For 9 crystals of space group R3m that contain selenium, band gaps were calculated with PBEsol using Quantum ESPRESSO 7.5 and are tabulated below. Before these calculations, each structure was relaxed with PBE. Mean atomic masses follow from the formulas, not from the calculations.

| crystal | mean atomic mass (u) | band gap (eV) |
|---|---|---|
| BaPbSeS | 113.9 | 1.611 |
| Zn5SeS4 | 53.4 | 1.345 |
| Mg3Cd5SeS7 | 58.6 | 1.212 |
| Sn4SeS7 | 64.9 | 0.879 |
| ZnPb3Te3Se | 143.6 | 0.567 |
| Cd5SeS4 | 76.9 | 0.526 |
| ZnHg3Te3Se | 141.1 | 0.000 |
| HgPbTeSe | 153.6 | 0.000 |
| Hg5SeS4 | 121.0 | 0.000 |

In the series Zn5SeS4 1.345 eV, Cd5SeS4 0.526 eV, Hg5SeS4 0.000 eV, one element moves down its group and the band gap falls at each step. As the band gap rises, the mean atomic mass mostly falls. The trend does not hold for BaPbSeS and Mg3Cd5SeS7. BaPbSeS has the larger band gap, 1.611 eV against 1.212 eV, but its mean atomic mass is higher, 113.9 u against 58.6 u. PBEsol usually gives band gaps below the measured ones.